Runs in GPAW with HSE06@PBE gave the ionisation energy and minimum direct gap of the 13 films with (10-10) faces listed in the table. The crystal structures had been relaxed with PBE before these calculations.

```
crystal               crystal structure                     film  ionisation energy (eV)  minimum direct gap (eV)
Mg2Zn3SnSe3S3(10-10)               P31m                   18.1 Å                    5.20                    1.936
AlAuO2(10-10)                  P6_3/mmc                   12.7 Å                    5.38                    2.120
MgS(10-10)                       P6_3mc                    3.5 Å                    5.45                    2.078
HgTe(10-10)                      P3_121                   14.9 Å                    5.55                    1.405
Al5GaAs6(10-10)                    P31m                   18.2 Å                    5.60                    2.245
MgZnO2(10-10)                      R-3m                    4.4 Å                    5.60                    2.502
MgZnSe2(10-10)                   P6_3mc                    3.6 Å                    6.65                    3.410
ZnS(10-10)                       P6_3mc                   13.3 Å                    6.66                    2.979
NaInO2(10-10)                      R-3m                    5.7 Å                    7.07                    2.090
ZnO(10-10)                     wurtzite                   11.4 Å                    7.35                    2.515
K2PtF6(10-10)                     P-3m1                   15.3 Å                    7.41                    4.589
LiCl(10-10)                           –  14 Å, Cl at the surface                    8.53                    7.058
Rb2SnF6(10-10)                    P-3m1                   16.1 Å                    9.27                    7.594
```

Of the crystals in the table, Rb2SnF6(10-10) had the largest minimum direct gap (7.594 eV) and HgTe(10-10) the smallest minimum direct gap (1.405 eV). A larger minimum direct gap tended to go with a higher ionisation energy in this table. MgZnO2(10-10) and NaInO2(10-10) were one exception. Although MgZnO2(10-10) had the larger minimum direct gap (2.502 eV, against 2.090 eV for NaInO2(10-10)), its ionisation energy of 5.60 eV was lower than the 7.07 eV of NaInO2(10-10). AlAuO2(10-10) and NaInO2(10-10) had nearly the same minimum direct gap (2.120 eV and 2.090 eV) but clearly different values of ionisation energy (5.38 eV and 7.07 eV).